# Minimum direct gaps of crystals of space group P3m1 that contain phosphorus

For 9 crystals of space group P3m1 that contain phosphorus, the minimum direct gaps below were computed with PBE0@PBE using GPAW. Each structure was first relaxed with r2SCAN. Unlike the other columns, the mean atomic mass is fixed by the formula.

\begin{tabular}{lrr}
\hline
crystal & minimum direct gap (eV) & mean atomic mass (u) \\
\hline
Al2InP3 & 3.4 & 43.6 \\
Al5GaAs3P3 & 3.0 & 43.5 \\
AlIn2P3 & 2.6 & 58.3 \\
Ga6AsP5 & 2.5 & 54.0 \\
Ga5InP6 & 2.4 & 54.1 \\
Al3SbAsP & 2.1 & 51.4 \\
Ga6As5P & 2.0 & 68.7 \\
Al4SbAs2P & 1.9 & 51.3 \\
Al2InBP4 & 1.6 & 37.9 \\
\hline
\end{tabular}

The minimum direct gap is largest for Al2InP3, at 3.4 eV, and smallest for Al2InBP4, at 1.6 eV. No clear link between minimum direct gap and mean atomic mass appears in these values.